Calculated elastic constant C12 and Young's modulus for crystals of space group I4/mmm that contain platinum

The table lists elastic constant C12 and Young's modulus for 9 crystals of space group I4/mmm that contain platinum. I calculated every value with SevenNet-l3i5, running SevenNet 0.13.0.

```
crystal     C12 (GPa)  Young's modulus (GPa)
Al4CoNi2Pt      155.8                     99
PtRhRu2         254.7                    245
Pt2BC2          219.1                     97
NbPt8           177.4                    149
Al10CuPt4        92.2                     47
PtRhIr2         264.6                    264
LaPt2Si2         80.9                     98
Al2Co2Pt        155.4                    160
Co2Pt3Si10      102.4                     65
```

PtRhIr2 has the highest Young's modulus in the table, at 264 GPa, and Al10CuPt4 the lowest, at 47 GPa. Where the elastic constant C12 is higher, the Young's modulus tends to be higher too.

Pt2BC2 doesn't follow this. Its elastic constant C12 is higher than that of Al2Co2Pt (219.1 GPa against 155.4 GPa), yet its Young's modulus, 97 GPa, is lower than the 160 GPa of Al2Co2Pt. Another case is Co2Pt3Si10, which has a higher elastic constant C12 than LaPt2Si2 (102.4 GPa vs. 80.9 GPa) and still ends up with a lower Young's modulus: 65 GPa, compared with 98 GPa for LaPt2Si2.